### Tabulated defect formation energy, outward shift of the neighbours and maximum shift of a host atom for point defects in crystals that contain gallium

For 10 point defects in crystals that contain gallium, the defect formation energy, outward shift of the neighbours and maximum shift of a host atom were calculated with MACE-MPA-0+D3(BJ) in MACE 0.3.16, and the results are collected in the following table.

```json
[
  {"crystal": "Ga4Se3S", "crystal structure": "P3m1", "defect": "Se-on-S antisite, cell of 32 atoms", "defect formation energy (eV)": 0.2, "mean outward shift of neighbours (Å)": 0.02, "max. shift of a host atom (Å)": 0.0},
  {"crystal": "Ga2InP3", "crystal structure": "P6_3mc", "defect": "P vacancy (next to 1 Ga and 3 In), cell of 35 atoms", "defect formation energy (eV)": 1.3, "mean outward shift of neighbours (Å)": -0.41, "max. shift of a host atom (Å)": 0.5},
  {"crystal": "AlGa5As3P3", "crystal structure": "Pmm2", "defect": "Ga-on-P antisite (site 1 of 3), cell of 24 atoms", "defect formation energy (eV)": 1.5, "mean outward shift of neighbours (Å)": 0.07, "max. shift of a host atom (Å)": 0.1},
  {"crystal": "GaIn3As2P2", "crystal structure": "Pmm2", "defect": "As vacancy (next to 4 In), cell of 31 atoms", "defect formation energy (eV)": 1.7, "mean outward shift of neighbours (Å)": -0.48, "max. shift of a host atom (Å)": 0.6},
  {"crystal": "Ga4Te3Se", "crystal structure": "P3m1", "defect": "Ga-on-Te antisite (site 1 of 3), +2.25% biaxial strain in the (0001) plane, cell of 32 atoms", "defect formation energy (eV)": 1.8, "mean outward shift of neighbours (Å)": 0.04, "max. shift of a host atom (Å)": 0.1},
  {"crystal": "Ga4TeSeS2", "crystal structure": "–", "defect": "Ga vacancy (next to 1 Ga, 2 S and 1 Te), sheet, cell of 31 atoms", "defect formation energy (eV)": 1.8, "mean outward shift of neighbours (Å)": -0.30, "max. shift of a host atom (Å)": 1.6},
  {"crystal": "Ga3InS4", "crystal structure": "P3m1", "defect": "S vacancy (site 4 of 4), cell of 31 atoms", "defect formation energy (eV)": 2.0, "mean outward shift of neighbours (Å)": -0.24, "max. shift of a host atom (Å)": 0.3},
  {"crystal": "GaInS2", "crystal structure": "R3m", "defect": "Ga vacancy, cell of 27 atoms", "defect formation energy (eV)": 2.3, "mean outward shift of neighbours (Å)": -0.55, "max. shift of a host atom (Å)": 1.3},
  {"crystal": "Ga2CuAgSe4", "crystal structure": "I-4", "defect": "Ga vacancy (site 2 of 2), cell of 31 atoms", "defect formation energy (eV)": 2.5, "mean outward shift of neighbours (Å)": -0.23, "max. shift of a host atom (Å)": 0.3},
  {"crystal": "ScAl6GaN8", "crystal structure": "C2/m", "defect": "N vacancy (next to 4 Al, 1 Ga and 1 Sc), cell of 47 atoms", "defect formation energy (eV)": 3.9, "mean outward shift of neighbours (Å)": 0.04, "max. shift of a host atom (Å)": 0.4}
]
```

Of all entries, the maximum shift of a host atom of the Ga vacancy in Ga4TeSeS2 is the largest, with 1.6 Å. The maximum shift of a host atom of the Se-on-S antisite in Ga4Se3S is the smallest, with 0.0 Å. The maximum shift of a host atom and the outward shift of the neighbours are broadly related in the opposite sense, a larger maximum shift of a host atom usually going with a smaller outward shift of the neighbours. Comparison of the Ga vacancy in Ga4TeSeS2 with the As vacancy in GaIn3As2P2 shows a departure from this pattern. The maximum shift of a host atom of the Ga vacancy in Ga4TeSeS2 is larger (1.6 Å compared with 0.6 Å), whereas its outward shift of the neighbours is larger (-0.30 Å compared with -0.48 Å).

The defect energies refer to neutral defects, with atoms exchanged with the pure elements.